# Volume per atom and density for a set of crystals of two elements

We calculated the volume per atom and density of 7 crystals of two elements with PET-OMat-S+D3(BJ). The calculations used UPET 0.3.1. The table gives the results. The mean atomic mass comes from the chemical formula, not from the calculations.

\begin{tabular}{lrrrr}
\hline
crystal & structure & volume per atom (Å³) & mean atomic mass (u) & density (g/cm³) \\
\hline
IrBi2 & P2\_1/c & 24.8 & 203 & 13.62 \\
Bi3Sb5 & R3m & 32.1 & 154 & 7.98 \\
ZnTe & R3m & 28.2 & 96 & 5.68 \\
As2Se3 & P2\_1/c & 24.4 & 77 & 5.26 \\
GaN & zinc blende & 11.5 & 42 & 6.04 \\
MgCl2 & R-3m & 22.0 & 32 & 2.39 \\
SiO2 & C2 & 17.2 & 20 & 1.94 \\
\hline
\end{tabular}

Volume per atom and mean atomic mass mostly rise together. A larger volume per atom usually comes with a higher mean atomic mass. An exception is Bi3Sb5. Its volume per atom of 32.1 Å³ is larger than the 24.8 Å³ of IrBi2. Its mean atomic mass of 154 u is lower than the 203 u of IrBi2. IrBi2 and As2Se3 nearly match in volume per atom: 24.8 Å³ against 24.4 Å³. In mean atomic mass they do not: 203 u against 77 u. Bi3Sb5 has the largest volume per atom, 32.1 Å³. GaN has the smallest volume per atom, 11.5 Å³.